Below are 14 crystals that contain calcium with their band gaps, calculated with PBEsol using Quantum ESPRESSO 7.5. Before the calculations, each structure was relaxed with PBE. No calculation was needed for the mean atomic mass. It is fixed by each formula.

\begin{tabular}{lrrr}
\hline
crystal & structure & mean atomic mass (u) & band gap (eV) \\
\hline
CaZrO3 & cubic perovskite & 36 & 3.2 \\
CaZrO3 & Pnma & 36 & 3.9 \\
CsCaCl3 & cubic perovskite & 56 & 5.1 \\
SrCaZr2O6 & Amm2 & 41 & 3.5 \\
CaMgCuS3 & P-62m & 37 & 0.0 \\
CaFeCoSb2 & I-4m2 & 80 & 0.0 \\
CaCN2 & R-3m & 20 & 3.4 \\
Ca6BiSbN2 & Fm-3m & 60 & 0.4 \\
CaCdAsI & Pmm2 & 89 & 1.0 \\
Ca3Mg3N4 & P2/m & 25 & 0.3 \\
BaCaNCl & R3m & 57 & 1.7 \\
Ca4ZnO5 & I4/mmm & 31 & 2.4 \\
CaMgO2 & P4/mmm & 24 & 3.1 \\
CsCaBr3 & cubic perovskite & 83 & 4.2 \\
\hline
\end{tabular}

Sorting by mean atomic mass leaves the band gap scattered without a visible pattern. The mean band gap is 3.5 eV among the 3 crystals that contain zirconium and 2.0 eV among the others.